### Computed minimum direct gap, ionisation energy and electron affinity, films with (110) faces

Calculations with SCAN in VASP 6.6.1 gave the minimum direct gap, ionisation energy and electron affinity shown below for 9 films with (110) faces. Structural relaxation was done separately, with PBE, prior to these calculations.

| crystal | crystal structure | film | minimum direct gap (eV) | ionisation energy (eV) | electron affinity (eV) |
|---|---|---|---|---|---|
| AlN(110) | zinc blende | 9.3 Å | 3.32 | 5.9 | 2.89 |
| RbNaICl(110) | P4mm | 12.9 Å | 4.56 | 6.0 | 1.54 |
| PbSe(110) | rock salt | 11.0 Å | 0.34 | 4.7 | 4.40 |
| HgTe(110) | zinc blende | 11.8 Å | 0.32 | 5.0 | 4.70 |
| Si2N2O(110) | Cmc2_1 | 18.9 Å | 4.36 | 7.0 | 2.80 |
| KAg3Se2(110) | C2/m | 12.7 Å | 1.87 | 5.0 | 3.22 |
| Sn4PbTe5(110) | I4/mmm | 9.7 Å | 0.40 | 4.3 | 3.90 |
| Ge(110) | diamond | 18.3 Å, H-capped | 0.48 | 4.4 | 4.04 |
| Mg2Si(110) | – | 11 Å, Mg at the surface | 0.69 | 4.1 | 3.57 |

Crystals with a larger electron affinity mostly have a smaller minimum direct gap. Compare Ge(110) and Sn4PbTe5(110). The electron affinity is 4.04 eV for Ge(110) and 3.90 eV for Sn4PbTe5(110), and the minimum direct gap is 0.48 eV for Ge(110) and 0.40 eV for Sn4PbTe5(110). The crystal with the larger electron affinity thus has the larger minimum direct gap, against the tendency. The extremes of minimum direct gap are 4.56 eV for RbNaICl(110) and 0.32 eV for HgTe(110).